The table listed the formation energy, volume per atom and band gap of 10 crystals that contain fluorine, calculated with PBE+D3(BJ) in VASP. The mean atomic mass was not a calculated result. It followed directly from the chemical formula.

```
crystal,formation energy (eV/atom),volume per atom (Å³),mean atomic mass (u),band gap (eV)
TiSiN2F2 (Cmmm),-1.60,11.0,24,0.0
MgF2 (rutile),-3.59,11.0,21,7.0
LiYH2F2 (R3m),-1.98,12.2,23,3.5
NbSbF8 (Cmmm),-2.66,14.5,37,1.9
AsIF4 (P4/nmm),-1.39,21.1,46,0.0
HgPbF6 (P4/mmm),-1.63,21.5,65,0.0
SnBiF (P3m1),-0.83,21.7,116,0.0
NaYI2F2 (R3m),-2.49,25.5,67,0.6
CdHgBiF (P-6m2),-0.46,29.1,135,0.0
Rb5PF2 (P4/mmm),-1.38,34.6,62,0.0
```

The formation energy ranged from −3.59 eV/atom for MgF2 to −0.46 eV/atom for CdHgBiF. The crystals with the larger band gap generally had the lower formation energy. Not every crystal followed this tendency. LiYH2F2, with a band gap of 3.5 eV, had a larger band gap than NbSbF8 (1.9 eV), yet its formation energy of −1.98 eV/atom was higher than the −2.66 eV/atom of NbSbF8.

Calculations with PBE+D3(BJ) usually underestimate band gaps compared with measurement, so the values here were expected to be too small.